**Crystals that contain strontium, calculated band gap, density, mean nearest-neighbour distance and formation energy**

We calculated the band gap, density, mean nearest-neighbour distance and formation energy of 12 crystals that contain strontium with r2SCAN, using VASP 6.6.1. The results are collected in the table.

```
crystal      structure  band gap (eV)  density (g/cm³)  mean nearest-neighbour distance (Å)  formation energy (eV/atom)
BaSrIn6          Fm-3m            0.0              6.4                                3.473                       -0.36
CsSr2AsCl2       P-6m2            0.7              3.6                                3.209                       -1.94
RbSrAu10        P6/mmm            0.0             13.7                                2.899                       -0.35
Sr4Al3GaGe4      P-6m2            0.0              4.3                                2.789                       -0.58
Sr2CuS3           Immm            0.0              3.9                                2.535                       -1.66
SrTiZnNi2         Amm2            0.0              5.8                                2.486                        0.02
SrMg2N2          P-3m1            2.4              3.8                                2.276                       -0.92
SrPbO3            Imma            0.6              7.6                                2.235                       -1.95
BaSrZrHfO6        C2/c            4.1              6.9                                2.208                       -3.69
Sr2TaGaO6         I4/m            4.6              7.0                                2.115                       -3.08
Sr2VAlO6         Fm-3m            1.5              5.3                                2.049                       -3.17
Sr2MgSi2O7     P-42_1m            5.2              3.7                                1.806                       -3.29
```

The formation energy was highest for SrTiZnNi2 (0.02 eV/atom) and lowest for BaSrZrHfO6 (-3.69 eV/atom). On the whole, the formation energy tended to be lower where the band gap was larger. The trend did not hold for SrMg2N2 and SrPbO3: SrMg2N2 had the larger band gap (2.4 eV, against 0.6 eV for SrPbO3), but its formation energy, -0.92 eV/atom, was higher than that of SrPbO3, -1.95 eV/atom. The mean formation energy was -3.04 eV/atom among the 5 crystals that contain oxygen and -0.83 eV/atom among the rest.